Using VASP 6.6.1 with LDA, we calculated the lattice parameter c and mean nearest-neighbour distance of 7 crystals of the NiAs type that contain silicon. The results are tabulated here. Unlike the other columns, the mean atomic mass comes from the formula alone.

\begin{tabular}{lrrr}
\hline
crystal & c (Å) & mean nearest-neighbour distance (Å) & mean atomic mass (u) \\
\hline
SiSn & 6.97 & 2.80 & 73 \\
HfSi & 6.59 & 2.68 & 103 \\
GaSi & 5.56 & 2.59 & 49 \\
PdSi & 5.32 & 2.48 & 67 \\
RuSi & 5.88 & 2.41 & 65 \\
FeSi & 6.90 & 2.32 & 42 \\
SiC & 4.72 & 2.02 & 20 \\
\hline
\end{tabular}

We find the smallest mean nearest-neighbour distance for SiC, 2.02 Å, and the largest for SiSn, 2.80 Å. A larger mean nearest-neighbour distance mostly goes with a higher mean atomic mass, though not in every case. An exception is SiSn, whose mean nearest-neighbour distance of 2.80 Å exceeds that of HfSi (2.68 Å), yet whose mean atomic mass (73 u) is lower than that of HfSi (103 u).